The following table gathers 10 point defects in crystals that contain selenium, together with their gap between filled and empty levels and maximum shift of a host atom as calculated at the PBE+D3(BJ) level in GPAW 26.7.0.

```
crystal    crystal structure                                            defect  gap between filled and empty levels (eV)  max. shift of a host atom (Å)
W3MoSe2S6               P3m1  Mo-on-W antisite (site 1 of 3), cell of 36 atoms                                     0.696                            0.0
ZrSeS                   P3m1                S-on-Se antisite, cell of 27 atoms                                     0.463                            0.0
W4Se5S3                   Pm   S-on-W antisite (site 2 of 4), cell of 24 atoms                                     0.000                            0.1
GaInSeS                P-6m2               Ga-on-In antisite, cell of 32 atoms                                     0.702                            0.2
GeSnSe3S                P3m1                 Ge interstitial, cell of 25 atoms                                     0.000                            0.3
Ga4Se3S                 P3m1                  H interstitial, cell of 33 atoms                                     0.000                            0.5
SnSeS                   P3m1                       S vacancy, cell of 26 atoms                                     0.304                            0.8
Ga2SeS                 P-3m1                  S interstitial, cell of 33 atoms                                     1.027                            0.9
Ga3InSe3S               P3m1               Se-on-In antisite, cell of 32 atoms                                     0.047                            1.0
GaSe                   P-6m2        Ga vacancy (site 1 of 2), cell of 31 atoms                                     0.000                            1.2
```

Knowing the maximum shift of a host atom of a crystal here tells you little about its gap between filled and empty levels, since the two show no clear connection.